### Computed work function and density of states near the Fermi level for films that contain gold

The table below lists the work function and density of states near the Fermi level of 13 films that contain gold, all calculated with r2SCAN+SOC in the unnamed plane-wave code. The calculations start from structures that had already been relaxed with r2SCAN.

```json
[
  {"crystal": "TiAu4(100)", "crystal structure": "I4/m", "film": "12.9 Å", "work function (eV)": 5.1, "DOS within 0.2 eV of the Fermi level (states/eV per atom)": 0.518},
  {"crystal": "AgAu3(100)", "crystal structure": "I4/mmm", "film": "6.1 Å", "work function (eV)": 4.9, "DOS within 0.2 eV of the Fermi level (states/eV per atom)": 0.260},
  {"crystal": "SrZnAu5(100)", "crystal structure": "I-4m2", "film": "3.6 Å", "work function (eV)": 4.9, "DOS within 0.2 eV of the Fermi level (states/eV per atom)": 0.353},
  {"crystal": "Ta8Au(110)", "crystal structure": "I4/mmm", "film": "6.8 Å", "work function (eV)": 4.8, "DOS within 0.2 eV of the Fermi level (states/eV per atom)": 1.183},
  {"crystal": "InAu3Sb2(110)", "crystal structure": "I4/mmm", "film": "11.2 Å", "work function (eV)": 4.7, "DOS within 0.2 eV of the Fermi level (states/eV per atom)": 0.438},
  {"crystal": "V8Au(110)", "crystal structure": "I4/mmm", "film": "6.3 Å", "work function (eV)": 4.7, "DOS within 0.2 eV of the Fermi level (states/eV per atom)": 1.534},
  {"crystal": "AuSnSb(001)", "crystal structure": "P2_13", "film": "10.0 Å", "work function (eV)": 4.5, "DOS within 0.2 eV of the Fermi level (states/eV per atom)": 0.306},
  {"crystal": "Ag8Au(110)", "crystal structure": "I4/mmm", "film": "18.2 Å", "work function (eV)": 4.2, "DOS within 0.2 eV of the Fermi level (states/eV per atom)": 0.252},
  {"crystal": "Zn5Au(10-10)", "crystal structure": "P-62m", "film": "12.4 Å", "work function (eV)": 3.9, "DOS within 0.2 eV of the Fermi level (states/eV per atom)": 0.216},
  {"crystal": "Nb8Au(101)", "crystal structure": "I4/mmm", "film": "12.7 Å", "work function (eV)": 3.6, "DOS within 0.2 eV of the Fermi level (states/eV per atom)": 0.962},
  {"crystal": "Sc3AuRu2(101)", "crystal structure": "P4/mmm", "film": "12.3 Å", "work function (eV)": 3.3, "DOS within 0.2 eV of the Fermi level (states/eV per atom)": 0.491},
  {"crystal": "Li2GaAu(110)", "crystal structure": "F-43m", "film": "4.4 Å", "work function (eV)": 3.2, "DOS within 0.2 eV of the Fermi level (states/eV per atom)": 0.223},
  {"crystal": "Y5AuTe4(001)", "crystal structure": "I4/m", "film": "9.1 Å", "work function (eV)": 3.1, "DOS within 0.2 eV of the Fermi level (states/eV per atom)": 0.602}
]
```

The density of states near the Fermi level is highest for V8Au(110), at 1.534 states/eV per atom, and lowest for Zn5Au(10-10), at 0.216 states/eV per atom. Within this set, knowing the work function of a crystal says little about its density of states near the Fermi level.